## Table of band gaps for crystals of space group R3c that contain oxygen

The table lists band gaps for 8 crystals of space group R3c that contain oxygen, calculated with LDA in CP2K. The calculations used structures previously relaxed with PBEsol. Unlike the other columns, mean atomic mass follows directly from the formula.

\begin{tabular}{lrr}
\hline
crystal & mean atomic mass (u) & band gap (eV) \\
\hline
ScAlO3 & 24.0 & 4.64 \\
TiMnO3 & 30.2 & 0.85 \\
TiFeO3 & 30.3 & 0.00 \\
CrNiO3 & 31.7 & 0.00 \\
ScGaO3 & 32.5 & 3.77 \\
ScInO3 & 41.6 & 2.75 \\
MgPbO3 & 55.9 & 0.99 \\
NiBiO3 & 63.1 & 0.00 \\
\hline
\end{tabular}

- Going down the group gives a band gap that drops at each step: ScAlO3 4.64 eV, ScGaO3 3.77 eV, ScInO3 2.75 eV.
- In this set, mean atomic mass shows no clear dependence on band gap.
- Mean band gap: 3.72 eV for the 3 entries that contain scandium, 0.37 eV for the rest.

Band gaps from LDA are usually smaller than measured ones.